# Table of effective hole mass, band gap and effective electron mass for crystals of space group I4mm

I ran WC calculations in SIESTA for 6 crystals of space group I4mm, and the table gives their effective hole mass, band gap and effective electron mass. The geometries come from a prior relaxation carried out with PBEsol. The mean atomic mass column is derived from the formulas, not from the calculations.

```
crystal    hole mass (mₑ)  band gap (eV)  electron mass (mₑ)  mean atomic mass (u)
SrLaGaO4              2.2           3.29               0.699                 51.46
Sr3HfTiO7             1.4           1.83               0.639                 50.10
Sr3ZrHfO7             1.4           3.21               0.506                 53.71
Sr3HfSnO7             1.3           2.90               0.440                 56.00
ZrSnPb2O6             0.7           2.27               0.319                 72.03
ZrHfPb2O6             0.6           2.12               0.316                 78.01
```

The effective electron mass and the effective hole mass tend to move together in this set: crystals with a larger effective electron mass usually have a larger effective hole mass. The mean effective hole mass is 0.9 mₑ for the 3 crystals that contain zirconium and 1.6 mₑ for all other crystals in the table.